# Computed mean nearest-neighbour distance, surface energy and minimum direct gap across films that contain zinc

For 12 films that contain zinc, the table gives the mean nearest-neighbour distance, surface energy and minimum direct gap. These are calculated values, obtained with r2SCAN in the unnamed code.

| crystal | crystal structure | film | mean nearest-neighbour distance (Å) | surface energy (J/m²) | minimum direct gap (eV) |
|---|---|---|---|---|---|
| Zn5TeSe2S2(100) | Imm2 | 8.0 Å | 2.365 | 0.4 | 1.990 |
| ZnSe(11-20) | wurtzite | 4.0 Å | 2.368 | 0.3 | 3.245 |
| MgZnHgTe3(11-20) | P3m1 | 11.2 Å | 2.694 | 0.3 | 1.585 |
| Mg2ZnCd2S5(100) | Imm2 | 4.0 Å | 2.352 | 0.5 | 3.008 |
| MgZn4Te5(11-20) | R3m | 8.7 Å | 2.616 | 0.3 | 2.440 |
| Zn2BeSe2S(11-20) | P3m1 | 5.7 Å | 2.240 | 0.4 | 2.765 |
| MgZnSe2(11-20) | R3m | 16.6 Å | 2.460 | 0.5 | 2.582 |
| Zn2SeS(11-20) | P3m1 | 9.7 Å | 2.333 | 0.4 | 2.727 |
| Zn4CdTeSe4(11-20) | R3m | 6.1 Å | 2.453 | 0.3 | 2.214 |
| ZnO(100) | P4_2/mnm | 5.5 Å | 1.861 | 0.7 | 1.821 |
| MgZn4SeS4(11-20) | R3m | 5.8 Å | 2.300 | 0.6 | 2.967 |
| Mg3Zn2O5(001) | Immm | 22.7 Å | 2.079 | 1.8 | 1.911 |

Of all entries, ZnSe(11-20) has the largest minimum direct gap (3.245 eV) and MgZnHgTe3(11-20) has the smallest minimum direct gap (1.585 eV). There is no clear trend linking the minimum direct gap to the surface energy in this set. For the 4 entries that contain tellurium, the minimum direct gap averages 2.057 eV. For all other entries the average is 2.628 eV.